This page collects surface energy and mean nearest-neighbour distance for 15 films with (010) faces that contain oxygen. All values come from SevenNet-l3i5+D3(BJ) calculations in SevenNet.

| crystal | crystal structure | film | surface energy (J/m²) | mean nearest-neighbour distance (Å) |
|---|---|---|---|---|
| SiO2(010) | Pna2_1 | 10.6 Å | 2.0 | 1.6019 |
| SiGeN2O(010) | Cm | 4.5 Å | 2.3 | 1.6901 |
| SiGeO4(010) | Pmn2_1 | 17.3 Å | 1.1 | 1.8102 |
| AlAgO2(010) | Pna2_1 | 3.4 Å | 1.5 | 1.8307 |
| AlInCu2O4(010) | C2/m | 6.0 Å | 1.0 | 1.8636 |
| MgZn2O3(010) | Imm2 | 4.9 Å | 1.2 | 1.9031 |
| Ti2GeSnO8(010) | Immm | 9.8 Å | 1.3 | 1.9154 |
| MgZnO2(010) | Cmmm | 7.8 Å | 3.2 | 1.9221 |
| YTaO4(010) | C2/c | 16.6 Å | 1.6 | 1.9564 |
| CdPdO3(010) | Cc | 14.2 Å | 0.6 | 1.9969 |
| ZrHfO4(010) | Pc | 5.0 Å | 1.8 | 2.0164 |
| HfO2(010) | P2_1/c | 10.4 Å | 2.6 | 2.0251 |
| YTaPb2O6(010) | Amm2 | 9.3 Å | 0.9 | 2.0701 |
| ZrO2(010) | Pca2_1 | 15.2 Å | 2.0 | 2.0942 |
| Ba2LaNbO6(010) | C2/m | 12.3 Å | 1.2 | 2.1783 |

The mean nearest-neighbour distance ranges from 1.6019 Å for SiO2(010) to 2.1783 Å for Ba2LaNbO6(010). Sorting by surface energy does not bring the mean nearest-neighbour distance values into any clear order.